We now look at 7 crystals of space group Cmmm. Their effective electron mass and minimum direct gap, as given below, come from GLLB-SC calculations carried out in GPAW. The crystal structures were not relaxed with the same method. That step had already been done with PBE. We should keep in mind that the mean atomic mass comes from the formula alone, not from the calculations.

<table>
<tr><th>crystal</th><th>electron mass (mₑ)</th><th>mean atomic mass (u)</th><th>minimum direct gap (eV)</th></tr>
<tr><td>Ge3SnO8</td><td>0.240</td><td>38.7</td><td>2.596</td></tr>
<tr><td>HfSnO4</td><td>0.375</td><td>60.2</td><td>4.561</td></tr>
<tr><td>MgHgF4</td><td>0.674</td><td>50.1</td><td>4.904</td></tr>
<tr><td>Hf3SnO8</td><td>0.566</td><td>65.2</td><td>5.380</td></tr>
<tr><td>Si3SnO8</td><td>0.390</td><td>27.6</td><td>5.655</td></tr>
<tr><td>Ca3PbF8</td><td>1.272</td><td>40.0</td><td>8.163</td></tr>
<tr><td>MgZnF4</td><td>0.604</td><td>27.6</td><td>8.775</td></tr>
</table>

Ca3PbF8 has the largest effective electron mass of the table, 1.272 mₑ. At the other end is Ge3SnO8, with 0.240 mₑ. There is a general tendency for the minimum direct gap to be larger in crystals whose effective electron mass is larger. Compare MgHgF4 with Si3SnO8. Although the effective electron mass of MgHgF4 (0.674 mₑ) is larger than that of Si3SnO8 (0.390 mₑ), the minimum direct gap of MgHgF4 (4.904 eV) is smaller than that of Si3SnO8 (5.655 eV). Averaged over the 4 crystals that contain oxygen, the effective electron mass is 0.393 mₑ, compared with 0.850 mₑ for the remaining crystals.